The values in the table are computed ones: the maximum atomic spin moment and volume per atom of 12 crystals of three elements, from PBEsol runs in VASP. Unlike the other columns, the mean atomic mass needs no calculation. It follows from the formula.

| crystal | mean atomic mass (u) | max. spin moment of an atom (μB) | volume per atom (Å³) |
|---|---|---|---|
| Ca3Mn2O7 (Cmc2_1) | 29 | 2.6 | 10.96 |
| GaNiO3 (R-3) | 35 | 0.7 | 9.35 |
| Mn4Al5Ni (P4/mmm) | 41 | 2.2 | 12.50 |
| Mn2AlCu (Pmmm) | 50 | 2.6 | 12.40 |
| Fe2Co5Ni3 (P3m1) | 58 | 2.1 | 10.51 |
| FeCoNi6 (R-3m) | 58 | 2.8 | 10.60 |
| LaMnSi2 (Cmcm) | 63 | 1.9 | 17.95 |
| MnCr2Se4 (C2/m) | 68 | 3.8 | 18.59 |
| Nd2CuS4 (I4/mmm) | 69 | 2.9 | 20.12 |
| Co4NiRu5 (P4/mmm) | 80 | 1.3 | 11.98 |
| CoRh3Ru2 (P3m1) | 95 | 1.4 | 13.00 |
| Mn2AgTe4 (spinel) | 104 | 3.2 | 25.50 |

A higher mean atomic mass is usually found in the crystals with a larger volume per atom, although not in every case. Compare LaMnSi2 with Co4NiRu5. Although LaMnSi2 has a larger volume per atom (17.95 Å³ versus 11.98 Å³), its mean atomic mass is lower (63 u versus 80 u). Mn4Al5Ni and Fe2Co5Ni3 do not follow the tendency either. With 12.50 Å³ for Mn4Al5Ni and 10.51 Å³ for Fe2Co5Ni3, the volume per atom is larger for Mn4Al5Ni, while the mean atomic mass is lower for Mn4Al5Ni, at 41 u against 58 u. If we split the table into the 5 crystals that contain nickel and the rest, the mean volume per atom comes out at 10.99 Å³ and 16.93 Å³ respectively.